Calculated data: mean nearest-neighbour distance and density of states near the Fermi level of 10 crystals of two elements. Method: r2SCAN+D3(BJ). Program: unnamed code.

| crystal | structure | mean nearest-neighbour distance (Å) | DOS within 0.2 eV of the Fermi level (states/eV per atom) |
|---|---|---|---|
| ZrSe2 | fluorite | 2.837 | 0.375 |
| Th3Y | Cu3Au type | 3.555 | 1.314 |
| LaSe | rock salt | 3.038 | 0.594 |
| NbSe2 | R3m | 2.597 | 0.917 |
| KN3 | I4/mcm | 1.718 | 1.811 |
| Li2Mg | Cmcm | 2.910 | 0.446 |
| VSi2 | P6_222 | 2.459 | 0.543 |
| NbH5 | I4/m | 1.526 | 0.289 |
| NbS2 | R3m | 2.472 | 0.924 |
| NbO2 | R3m | 2.069 | 0.733 |

The density of states near the Fermi level does not follow the mean nearest-neighbour distance in any clear way in these data. Down one group: NbO2 0.733 states/eV per atom, NbS2 0.924 states/eV per atom, NbSe2 0.917 states/eV per atom. The density of states near the Fermi level does not change in one direction.